## Crystals that contain germanium: calculated maximum zone-centre phonon frequency without LO shift and minimum direct gap

In the table below are the maximum zone-centre phonon frequency without LO shift and minimum direct gap of 10 crystals that contain germanium. These values were not taken from elsewhere but calculated by us with PBE in VASP 6.6.1.

```
crystal	structure	max. phonon at Γ, no LO shift (cm⁻¹)	minimum direct gap (eV)
GeSnSe2	R3m	173	0.3
CdGePN	P3m1	686	0.4
Si2Ge3Sn	Cc	384	0.4
GeSnO4	I4_1md	768	0.8
GeTeO4	Cmmm	657	1.6
Hf2GeN4	I-42d	764	1.7
Si2GeSnO8	Cmmm	835	2.2
TiGeO3	P4mm	838	2.7
TiBe2GeO6	R3	778	3.1
HfGeO4	F-43m	1006	4.4
```

Looking across the table, the minimum direct gap and the maximum zone-centre phonon frequency without LO shift mostly move together, so that a larger minimum direct gap usually comes with a higher maximum zone-centre phonon frequency without LO shift. This tendency does not hold everywhere. GeTeO4 has a larger minimum direct gap than CdGePN (1.6 eV against 0.4 eV), yet its maximum zone-centre phonon frequency without LO shift of 657 cm⁻¹ is lower than the 686 cm⁻¹ of CdGePN. Of all the entries, HfGeO4 shows the highest maximum zone-centre phonon frequency without LO shift, namely 1006 cm⁻¹, and GeSnSe2 the lowest, namely 173 cm⁻¹.